## A comparison of maximum zone-centre phonon frequency without LO shift and elastic constant C12 among crystals that contain gold

The table below lists the maximum zone-centre phonon frequency without LO shift and elastic constant C12 of 11 crystals that contain gold, calculated with PET-OMAD-S in UPET.

```
crystal     structure  max. phonon at Γ, no LO shift (cm⁻¹)  C12 (GPa)
CsAu3Se2        P-3m1                                248.15      10.36
NbAu3Se4        P-43m                                267.19      19.63
Li4Au2SnPb        R3m                                337.02      41.63
Li2InAu         F-43m                                355.87      56.46
In2AuP3          P3m1                                313.57      60.15
AuSn        NiAs type                                158.53      69.93
LuAu        CsCl type                                 80.49      75.14
InAgAu4            R3                                152.16     132.39
HfZnAu2       Heusler                                129.57     141.45
AuPd4            R-3m                                220.27     160.24
Au5Sb             R32                                129.17     216.59
```

At the two ends of the elastic constant C12 range stand Au5Sb, at the top with 216.59 GPa, and CsAu3Se2, at the bottom with 10.36 GPa. Where the elastic constant C12 is higher, the maximum zone-centre phonon frequency without LO shift is usually lower. The trend has exceptions. Li2InAu has a higher elastic constant C12 than CsAu3Se2 (56.46 GPa against 10.36 GPa), yet its maximum zone-centre phonon frequency without LO shift, 355.87 cm⁻¹, is higher than that of CsAu3Se2, 248.15 cm⁻¹.